The table lists the volume per atom and density of 14 crystals that contain tantalum, calculated with PBEsol in GPAW 26.7.0. The mean atomic mass is not a result of the calculations but follows from the formula.

| crystal | volume per atom (Å³) | mean atomic mass (u) | density (g/cm³) |
|---|---|---|---|
| TaVMoC3 (P3m1) | 10.01 | 60.65 | 10.06 |
| HfTa2W3C6 (Pm) | 10.78 | 97.00 | 14.94 |
| TaSi5C6 (P3m1) | 11.00 | 32.79 | 4.95 |
| HfTaMoC3 (Imm2) | 11.07 | 81.90 | 12.29 |
| Hf2TaCN2 (Pm) | 11.33 | 96.33 | 14.12 |
| Ti2TaSiC2 (P3m1) | 12.08 | 54.80 | 7.53 |
| TaCo2 (P6_3/mmc) | 12.27 | 99.61 | 13.48 |
| Ta3W3B2P2 (Amm2) | 13.18 | 117.79 | 14.85 |
| TaMoSi2Ge2 (Cm) | 14.63 | 79.72 | 9.05 |
| TaRu2 (cubic Laves) | 15.10 | 127.70 | 14.05 |
| Ta2VW3 (Cmmm) | 15.81 | 160.73 | 16.88 |
| Ta2GaMo (Heusler) | 16.33 | 131.89 | 13.41 |
| Ta5As6 (P6_3/mcm) | 18.13 | 123.12 | 11.28 |
| TaWTe3Se (Pm) | 23.99 | 137.76 | 9.54 |

Of all entries, TaWTe3Se reaches the largest volume per atom (23.99 Å³), while TaVMoC3 stays at the smallest (10.01 Å³). In most pairs of crystals, the one with the larger volume per atom also has the higher mean atomic mass. Compare Ti2TaSiC2 with HfTa2W3C6: Ti2TaSiC2 has the larger volume per atom (12.08 Å³ versus 10.78 Å³) but the lower mean atomic mass (54.80 u versus 97.00 u).